**Work function and maximum atomic spin moment across films that contain vanadium**

Here are the work function and maximum atomic spin moment of 8 films that contain vanadium, as obtained from LDA calculations with SIESTA 5.4.2. These runs start from structures that had already been relaxed with PBE.

```
crystal         crystal structure                    film  work function (eV)  max. spin moment of an atom (μB)
TaVO4(100)                   Cmmm                  13.2 Å                4.70                              1.87
VCoCu(100)                   I4mm                   7.5 Å                4.15                              1.20
VAg3(111)              Cu3Au type                   4.8 Å                4.60                              2.96
VWMoSi2Ge(100)                  –   8 Å, V at the surface                3.85                              0.88
TiVO4(100)                  I-4m2                   5.7 Å                4.99                              0.79
Nb5V2Mn3(010)                   –  11 Å, V at the surface                4.49                              1.45
VO2(100)                   rutile                   9.2 Å                6.03                              1.31
VBiN2F2(010)                 Cmmm                  11.3 Å                5.01                              0.95
```

In this table the maximum atomic spin moment and the work function show no clear relation.